For 10 single layers, the density of states near the Fermi level and work function were calculated with PBE. The calculations were run in GPAW, and the results are collected in the table below. Before these calculations, all structures were relaxed with PBEsol.

| crystal | DOS within 0.2 eV of the Fermi level (states/eV per atom) | work function (eV) |
|---|---|---|
| Hf3VS8 | 0.346 | 5.9 |
| ReMoS4 | 0.501 | 4.5 |
| TaMoS4 | 0.445 | 6.0 |
| NbVTe4 | 0.510 | 5.0 |
| Hf2TiMoS8 | 0.496 | 5.7 |
| Pt2WS6 | 0.624 | 5.0 |
| VSbP2Cl2 | 0.598 | 5.6 |
| NbWTe3S | 0.816 | 5.0 |
| NbRuTe4 | 0.236 | 4.2 |
| ReWTe4 | 0.336 | 4.3 |

The work function ranges from 4.2 eV for NbRuTe4 to 6.0 eV for TaMoS4. No clear trend connects the density of states near the Fermi level with the work function here.